Point defects in crystals that contain nitrogen with their calculated density of states near the Fermi level and distance to the site's neighbours

Listed are 19 point defects in crystals that contain nitrogen and their density of states near the Fermi level and distance to the site's neighbours. The calculations used PBEsol and were carried out in VASP.

```
crystal       crystal structure                                           defect  DOS within 0.4 eV of the Fermi level (states/eV per atom)  mean distance to neighbours (Å)
Fe3N                     P6_322                                            25% C                                                      0.909                             1.89
Sc3AlN                    Pm-3m                       Fe-doped, cell of 35 atoms                                                      0.550                             3.03
Ti2InN                 P6_3/mmc                                         12.5% Zn                                                      0.494                             2.98
HfTiN                      Cmmm                       Zr-doped, cell of 24 atoms                                                      0.482                             2.22
WMoN2                      P3m1                       Nb-doped, cell of 32 atoms                                                      0.410                             2.19
TiN                   rock salt                       Lu-doped, cell of 32 atoms                                                      0.385                             2.20
TaNb2CN2                   Imm2  10% Hf, +1.5% biaxial strain in the (001) plane                                                      0.370                             2.23
Hf3TiN4                   Pm-3m                       Zr-doped, cell of 32 atoms                                                      0.333                             2.28
HfTiN2                     Pmmn                       Ge-doped, cell of 32 atoms                                                      0.329                             2.18
Mg4VN4                    P-43m                                          6.25% C                                                      0.301                             2.17
TaNb3CN3                   Pmm2                                          8.33% O                                                      0.296                             2.26
Zr3HfN4                   P-3m1                                         16.7% Ti                                                      0.275                             2.19
Ti4C3N                    Pm-3m                        P-doped, cell of 32 atoms                                                      0.268                             2.29
AlIn2AsN2                    Pm                                           25% Se                                                      0.198                             2.58
Al3Ga3As2PN3               P31m                       Zn-doped, cell of 36 atoms                                                      0.140                             2.21
Al4SbAs2N                  Pmm2                       Si-doped, cell of 32 atoms                                                      0.136                             2.38
AlBSbN                      R3m                                         14.3% Zn                                                      0.125                             2.19
Ga3As2N                    P3m1                       Se-doped, cell of 24 atoms                                                      0.102                             2.49
NbN                     WC type                        O-doped, cell of 36 atoms                                                      0.098                             2.24
```

Among these crystals, Fe3N with 25% C has the highest density of states near the Fermi level (0.909 states/eV per atom) and O-doped NbN the lowest density of states near the Fermi level (0.098 states/eV per atom). Between the distance to the site's neighbours and the density of states near the Fermi level, this table shows no clear connection. The distance to the site's neighbours of Zr-doped HfTiN is 2.22 Å, close to the 2.24 Å of O-doped NbN. The density of states near the Fermi level, however, is 0.482 states/eV per atom for Zr-doped HfTiN and 0.098 states/eV per atom for O-doped NbN. The mean density of states near the Fermi level is 0.144 states/eV per atom for the 4 crystals that contain arsenic and 0.375 states/eV per atom for all others.